For each of 13 crystals of space group R3m, the table gives minimum optical phonon frequency and formation energy. These are PET-MAD-S 1.6 results obtained with UPET.

<table>
<tr><th>crystal</th><th>min. optical phonon at Γ (cm⁻¹)</th><th>formation energy (eV/atom)</th></tr>
<tr><td>GePb3C4</td><td>26.0</td><td>1.3023</td></tr>
<tr><td>HfSi4Ge4C</td><td>-39.4</td><td>0.3401</td></tr>
<tr><td>CdPtAs2</td><td>31.3</td><td>0.0126</td></tr>
<tr><td>GaIn6As5N2</td><td>26.0</td><td>-0.1365</td></tr>
<tr><td>AlGa3InSb5</td><td>29.3</td><td>-0.2286</td></tr>
<tr><td>In5Sb3P2</td><td>27.1</td><td>-0.2357</td></tr>
<tr><td>CuAgBr2</td><td>21.5</td><td>-0.4518</td></tr>
<tr><td>NbVSiC</td><td>189.0</td><td>-0.4923</td></tr>
<tr><td>MgHgTeSe</td><td>37.9</td><td>-0.7560</td></tr>
<tr><td>Al7P3N4</td><td>63.4</td><td>-0.9116</td></tr>
<tr><td>Be4CdS5</td><td>51.1</td><td>-1.0708</td></tr>
<tr><td>NaAgIBr</td><td>48.1</td><td>-1.1021</td></tr>
<tr><td>CaZnSeS</td><td>41.9</td><td>-1.4470</td></tr>
</table>

Formation energy and minimum optical phonon frequency tend to move in opposite directions: where formation energy is higher, minimum optical phonon frequency is mostly lower. The tendency does not hold for CdPtAs2 and CuAgBr2. Although the formation energy of CdPtAs2 (0.0126 eV/atom) is higher than that of CuAgBr2 (-0.4518 eV/atom), its minimum optical phonon frequency (31.3 cm⁻¹) is higher than that of CuAgBr2 (21.5 cm⁻¹). The mean formation energy is 0.3834 eV/atom among the 3 crystals that contain carbon and -0.6328 eV/atom among the others. The highest formation energy belongs to GePb3C4, at 1.3023 eV/atom. The lowest belongs to CaZnSeS, at -1.4470 eV/atom. Phonon frequencies are listed with imaginary values shown as negative numbers. Any negative value therefore indicates that the structure is unstable in this form. Whether each crystal can be synthesized is not established by these calculations, and some are known only on paper.